The table lists the density of states near the Fermi level, surface energy and work function of 9 films that contain tungsten, calculated with PBE in GPAW 26.7.0.

| crystal | crystal structure | film | DOS within 0.2 eV of the Fermi level (states/eV per atom) | surface energy (J/m²) | work function (eV) |
|---|---|---|---|---|---|
| TiW4(0001) | R-3m | 4.6 Å | 1.3 | 3.3 | 3.826 |
| W2Mo(010) | Cmmm | 19.1 Å | 0.9 | 3.7 | 4.008 |
| CuW(110) | P4/mmm | 14.9 Å | 0.8 | 2.5 | 4.414 |
| WSiGe(010) | Pmmn | 16.1 Å | 0.6 | 1.9 | 4.491 |
| WC(11-20) | wurtzite | 9.4 Å | 0.5 | 2.0 | 4.552 |
| W5Mo(010) | Cmmm | 4.5 Å | 1.0 | 3.1 | 4.565 |
| TaWMo2(110) | Heusler | 9.1 Å | 0.8 | 2.9 | 4.578 |
| PdWSi(010) | Pnma | 3.6 Å | 0.5 | 1.8 | 4.631 |
| PtW(001) | Pmma | 10.0 Å | 0.8 | 2.2 | 5.127 |

- The surface energy ranges from 1.8 J/m² for PdWSi(010) to 3.7 J/m² for W2Mo(010).
- There is a broad tendency for the density of states near the Fermi level and the surface energy to rise together, with some exceptions.
- TiW4(0001) and W2Mo(010) run against this trend. The density of states near the Fermi level of TiW4(0001) is higher (1.3 states/eV per atom versus 0.9 states/eV per atom), while its surface energy is lower (3.3 J/m² versus 3.7 J/m²).
- Crystals that contain molybdenum, of which there are 3, have a mean surface energy of 3.2 J/m². The rest average 2.3 J/m².